# Crystals that contain oxygen: volume per atom, minimum optical phonon frequency, maximum zone-centre phonon frequency without LO shift and formation energy

The table below covers 8 crystals that contain oxygen and gives the volume per atom, minimum optical phonon frequency, maximum zone-centre phonon frequency without LO shift and formation energy of each. SevenNet-0 calculations in SevenNet supply every value.

| crystal | structure | volume per atom (Å³) | min. optical phonon at Γ (cm⁻¹) | max. phonon at Γ, no LO shift (cm⁻¹) | formation energy (eV/atom) |
|---|---|---|---|---|---|
| KLaZr2O6 | Amm2 | 14.8 | -28.31 | 732.25 | -3.175 |
| MgHfO3 | P4mm | 14.0 | 58.54 | 628.82 | -2.895 |
| MgZnAl4O8 | F-43m | 9.7 | 189.08 | 729.38 | -2.839 |
| KSrNb2O6 | P4/mmm | 13.5 | 81.81 | 655.62 | -2.669 |
| LaGdCu2O4 | C2/m | 17.3 | 70.01 | 683.43 | -2.367 |
| HfNbPb2O6 | P4/mmm | 14.2 | -81.14 | 605.88 | -2.257 |
| K4TeO5 | P-1 | 17.7 | 23.17 | 638.07 | -1.485 |
| Ba3GeO | Pm-3m | 32.8 | 28.14 | 202.81 | -1.332 |

Ba3GeO shows the lowest maximum zone-centre phonon frequency without LO shift (202.81 cm⁻¹), while KLaZr2O6 shows the highest (732.25 cm⁻¹). The data show a tendency for the formation energy to fall as the maximum zone-centre phonon frequency without LO shift rises, so crystals with a higher maximum zone-centre phonon frequency without LO shift mostly show a lower formation energy. LaGdCu2O4 and MgHfO3 run against this tendency: LaGdCu2O4 has the higher maximum zone-centre phonon frequency without LO shift (683.43 cm⁻¹ against 628.82 cm⁻¹), yet its formation energy is higher (-2.367 eV/atom against -2.895 eV/atom). MgHfO3 and K4TeO5 match closely in maximum zone-centre phonon frequency without LO shift (628.82 cm⁻¹ against 638.07 cm⁻¹) and still differ clearly in formation energy (-2.895 eV/atom against -1.485 eV/atom).

The phonon table lists imaginary frequencies as negative numbers. Any such entry means the structure is unstable in the form given.